# A table of effective hole mass, mean nearest-neighbour distance and effective electron mass for single layers

Here, 7 single layers are listed with their effective hole mass, mean nearest-neighbour distance and effective electron mass. Each value was computed with PW91 in VASP.

```json
[
  {"crystal": "AuBr", "hole mass (mₑ)": 0.5, "mean nearest-neighbour distance (Å)": 2.4891, "electron mass (mₑ)": 1.658},
  {"crystal": "HfO2", "hole mass (mₑ)": 1.6, "mean nearest-neighbour distance (Å)": 2.1044, "electron mass (mₑ)": 1.512},
  {"crystal": "YTeI", "hole mass (mₑ)": 0.6, "mean nearest-neighbour distance (Å)": 3.0605, "electron mass (mₑ)": 0.697},
  {"crystal": "HfSe2", "hole mass (mₑ)": 0.2, "mean nearest-neighbour distance (Å)": 2.6858, "electron mass (mₑ)": 0.333},
  {"crystal": "BiTeI", "hole mass (mₑ)": 0.8, "mean nearest-neighbour distance (Å)": 3.1455, "electron mass (mₑ)": 0.191},
  {"crystal": "GaInSe2", "hole mass (mₑ)": 3.3, "mean nearest-neighbour distance (Å)": 2.5295, "electron mass (mₑ)": 0.169},
  {"crystal": "Sb2Te2Se", "hole mass (mₑ)": 0.2, "mean nearest-neighbour distance (Å)": 3.0106, "electron mass (mₑ)": 0.099}
]
```

The effective hole mass does not show a clear connection to the mean nearest-neighbour distance here.